Computed density and band gap for a set of crystals of space group P3m1

The table below lists the density and band gap of 11 crystals of space group P3m1. All values were calculated with vdW-DF-cx using VASP 6.6.1.

| crystal | density (g/cm³) | band gap (eV) |
|---|---|---|
| VWC | 11.9 | 0.00 |
| BiSbTe2 | 7.4 | 0.00 |
| NbVC | 7.0 | 0.00 |
| SnTeS | 5.9 | 0.00 |
| In4TeSe2S | 5.4 | 0.28 |
| GaInN2 | 6.5 | 0.28 |
| Al4TeSe2S | 3.5 | 0.59 |
| InBN2 | 6.1 | 0.77 |
| AlGa2InSe4 | 4.8 | 0.88 |
| YGaN2 | 5.3 | 0.89 |
| HfTiSi2C4 | 5.6 | 0.96 |

Among the crystals in the table, VWC has the highest density (11.9 g/cm³), and Al4TeSe2S has the lowest density (3.5 g/cm³). The band gap and the density tend to move in opposite directions: where the band gap is larger, the density is mostly lower. An exception is HfTiSi2C4. Its band gap (0.96 eV) is larger than that of Al4TeSe2S (0.59 eV), while its density (5.6 g/cm³) is higher than that of Al4TeSe2S (3.5 g/cm³). Among the crystals, 3 contain carbon. Their mean density is 8.2 g/cm³, against 5.6 g/cm³ for the other crystals.